This table contains calculated mean nearest-neighbour distance, density of states near the Fermi level and formation energy for 7 crystals that contain lutetium. Method: HSE06. Program: the unnamed code. The mean atomic mass follows directly from the formula of each crystal and is not a result of the calculations.

| crystal | structure | mean nearest-neighbour distance (Å) | DOS within 0.2 eV of the Fermi level (states/eV per atom) | mean atomic mass (u) | formation energy (eV/atom) |
|---|---|---|---|---|---|
| Lu2AlSi2 | Immm | 2.63 | 0.35 | 87 | -0.742 |
| Lu2BiP | P4/nmm | 2.74 | 0.10 | 147 | -0.984 |
| Lu3MgO | Pm-3m | 2.56 | 0.43 | 113 | -1.137 |
| LuTe | WC type | 3.06 | 0.85 | 151 | -1.289 |
| Lu3N2 | R-3m | 2.34 | 0.47 | 111 | -1.433 |
| Lu3Sb2S | P-3m1 | 2.90 | 0.24 | 133 | -1.446 |
| LuWO4 | Cmmm | 1.98 | 0.34 | 70 | -2.603 |

Of all entries, LuTe has the highest density of states near the Fermi level, 0.85 states/eV per atom, and Lu2BiP the lowest density of states near the Fermi level, 0.10 states/eV per atom. No clear relation between mean atomic mass and density of states near the Fermi level is seen in this table.